Crystals of space group Pmn2_1: calculated density and density of states near the Fermi level

We report the density and density of states near the Fermi level of 7 crystals of space group Pmn2_1. All values were obtained from PBEsol calculations performed with Quantum ESPRESSO.

<table>
<tr><th>crystal</th><th>density (g/cm³)</th><th>DOS within 0.2 eV of the Fermi level (states/eV per atom)</th></tr>
<tr><td>NbHN</td><td>6.51</td><td>0.70</td></tr>
<tr><td>TiPtSi2</td><td>8.78</td><td>0.43</td></tr>
<tr><td>Ga2AsN</td><td>5.83</td><td>0.05</td></tr>
<tr><td>VMnP2</td><td>5.80</td><td>0.74</td></tr>
<tr><td>CoIrSi2</td><td>10.07</td><td>0.39</td></tr>
<tr><td>ZrNiGe2</td><td>7.76</td><td>0.39</td></tr>
<tr><td>TaWN2</td><td>13.42</td><td>0.50</td></tr>
</table>

A comparison of the density of states near the Fermi level with the density yields no discernible pattern across this set.